The effective hole mass, band gap and formation energy of the 8 crystals that contain magnesium in the following table are calculated values, obtained with r2SCAN as implemented in VASP 6.6.1. The mean atomic mass is fixed by the formula of each crystal and is therefore not a calculated quantity.

```
crystal       structure  hole mass (mₑ)  mean atomic mass (u)  band gap (eV)  formation energy (eV/atom)
Mg3Zn3TeS5         P3m1           0.331                  46.4           0.99                     −1.2017
MgNb2S4            Pnnm           0.524                  48.3           0.62                     −1.4579
Li2MgSnSe4           Pc           0.644                  59.1           2.38                     −1.1159
MgCd5S6              Cm           0.420                  64.9           1.88                     −0.9382
Mg5Te4S           I-4m2           0.531                  66.4           2.79                     −1.1481
Mg3Zn2CdTe6        P3m1           0.404                  90.1           1.63                     −0.7905
SrMgTe2          P4/mmm           0.290                  91.8           0.50                     −1.3741
Mg2Cd3Hg3Se8       P222           0.221                 101.2           0.83                     −0.7310
```

Of all the crystals in the table, Mg5Te4S shows the largest band gap (2.79 eV) and SrMgTe2 the smallest (0.50 eV). There is a general tendency for the effective hole mass to be larger in crystals whose band gap is larger. Mg3Zn3TeS5 and MgNb2S4 go against this: Mg3Zn3TeS5 has the larger band gap of the two (0.99 eV against 0.62 eV), yet its effective hole mass is smaller (0.331 mₑ against 0.524 mₑ).